r2SCAN+rVV10 calculations with VASP were performed for 8 point defects in crystals that contain selenium, and the resulting distance to the site's neighbours, maximum gap near the Fermi level and substitution energy are given in the table.

```
crystal,crystal structure,defect,mean distance to neighbours (Å),max. gap near the Fermi level (eV),substitution energy (eV)
HgSe,P3_221,"Pb-doped, cell of 24 atoms",2.98,0.8,-0.42
ZrSe2,CdI2 type,"Y-doped, cell of 27 atoms",2.81,0.7,-0.09
SnSe2,CdI2 type,"Mo-doped, cell of 27 atoms",2.56,0.3,0.83
GeSe,Pnma,"O-doped, cell of 32 atoms",2.00,1.2,-1.33
SnSb2Te2Se2,R3m,"Li-doped, cell of 28 atoms",2.56,0.2,-1.14
InSe,R3m,"Ir-doped, cell of 28 atoms",2.47,0.6,3.06
GeBi4Se7,P-3m1,"Sn-doped, cell of 36 atoms",2.89,0.2,0.30
WSeS,P-6m2,"Sb-doped, cell of 24 atoms",2.74,0.9,2.74
```

For the crystals considered here, distance to the site's neighbours and maximum gap near the Fermi level vary largely independently of each other.